# Calculated density and effective electron mass of crystals of space group Cm

For 12 crystals of space group Cm, this entry gives density and effective electron mass as obtained from PBE+D3(BJ) calculations in SIESTA.

| crystal | density (g/cm³) | electron mass (mₑ) |
|---|---|---|
| Al5Ga3SbP7 | 3.30 | 0.37 |
| In4Se3S | 5.23 | 0.07 |
| MgZn7O8 | 5.25 | 0.19 |
| AlGaInSe2S | 4.40 | 0.18 |
| Al3InO6 | 4.53 | 0.34 |
| Cd6Te3Se2S | 5.50 | 0.07 |
| AlGa7SbP7 | 4.12 | 0.16 |
| Mg2Zn2Cd2S5O | 3.89 | 0.20 |
| Ga4Se3S | 4.78 | 0.13 |
| AlGa2In3N6 | 6.10 | 0.09 |
| AlGa2In3Se4S2 | 4.77 | 0.12 |
| Ga4TeSe3 | 5.13 | 0.10 |

Split by whether they contain selenium, the crystals give mean effective electron masses of 0.11 mₑ for the 6 that do and 0.23 mₑ for the others. Crystals with a larger effective electron mass tend to have a lower density. Against the trend, MgZn7O8 combines a larger effective electron mass than AlGa2In3Se4S2 (0.19 mₑ versus 0.12 mₑ) with a higher density (5.25 g/cm³ versus 4.77 g/cm³).